**Crystals that contain nickel: computed maximum atomic spin moment and formation energy**

For 7 crystals that contain nickel, the maximum atomic spin moment and formation energy were calculated with PBE+U using VASP 6.6.1. The values are given below. Unlike the other columns, the mean atomic mass is taken from the formula rather than from the calculations.

| crystal | max. spin moment of an atom (μB) | formation energy (eV/atom) | mean atomic mass (u) |
|---|---|---|---|
| Gd6Ni16Ge7 (Fm-3m) | 7.0 | -0.52 | 82.45 |
| GdAl3Ni2 (P6/mmm) | 6.9 | -0.63 | 59.26 |
| Ni2Ag2O3 (P2_12_12_1) | 1.8 | -0.62 | 54.45 |
| NiPbBO4 (Ccc2) | 1.9 | -1.74 | 48.67 |
| CsNiF4 (P4/n) | 1.2 | -2.35 | 44.60 |
| LiNiSbO4 (Imma) | 1.8 | -1.89 | 35.91 |
| Ca2AlNiO5 (Ima2) | 1.5 | -2.74 | 27.31 |

Formation energy and mean atomic mass follow each other loosely: the crystals with a higher formation energy are mostly those with a higher mean atomic mass. An exception is found for Ni2Ag2O3 and GdAl3Ni2: Ni2Ag2O3 has the higher formation energy of the two (-0.62 eV/atom against -0.63 eV/atom), yet its mean atomic mass is lower (54.45 u against 59.26 u).